For this part of the report, 17 films with (0001) faces were calculated with PET-OMat-S in UPET, and their mean nearest-neighbour distance and surface energy are given in the table.

```
crystal,crystal structure,film,mean nearest-neighbour distance (Å),surface energy (J/m²)
K3Sb(0001),P6_3/mmc,16.0 Å,3.58,0.167
Te(0001),P3_221,6.0 Å,3.10,0.176
K3P(0001),P6_3/mmc,10.1 Å,3.37,0.190
In3Cd(0001),P6_3/mmc,8.1 Å,3.30,0.232
Na3Sb(0001),P6_3/mmc,19.1 Å,3.13,0.245
LaCl3(0001),P6_3/m,10.8 Å,2.86,0.310
MgCd3(0001),P6_3/mmc,10.1 Å,3.10,0.355
Li5In4(0001),P-3m1,8.8 Å,2.87,0.480
Au(0001),hcp,9.6 Å,2.92,0.618
AlN(0001),P6_3/mmc,18.8 Å,1.91,0.750
Lu(0001),hcp,5.5 Å,3.27,0.875
Gd2O3(0001),R-3c,5.0 Å,2.16,1.069
Mn3Sn(0001),P6_3/mmc,4.2 Å,2.54,1.202
GeO2(0001),P3_121,5.7 Å,1.71,1.540
WSi2(0001),P6_222,11.1 Å,2.52,1.617
Tc(0001),hcp,4.4 Å,2.55,2.049
TaCo3(0001),R-3m,16.7 Å,2.50,2.377
```

I found that a larger mean nearest-neighbour distance usually went together with a lower surface energy. An exception to this was Lu(0001): its mean nearest-neighbour distance (3.27 Å) was larger than that of LaCl3(0001) (2.86 Å), but its surface energy (0.875 J/m²) was higher than that of LaCl3(0001) (0.310 J/m²). Mn3Sn(0001) and TaCo3(0001) had almost the same mean nearest-neighbour distance (2.54 Å and 2.50 Å), but their surface energy differed clearly, at 1.202 J/m² and 2.377 J/m². Of all the crystals in the table, K3Sb(0001) had the largest mean nearest-neighbour distance (3.58 Å), and GeO2(0001) had the smallest mean nearest-neighbour distance (1.71 Å).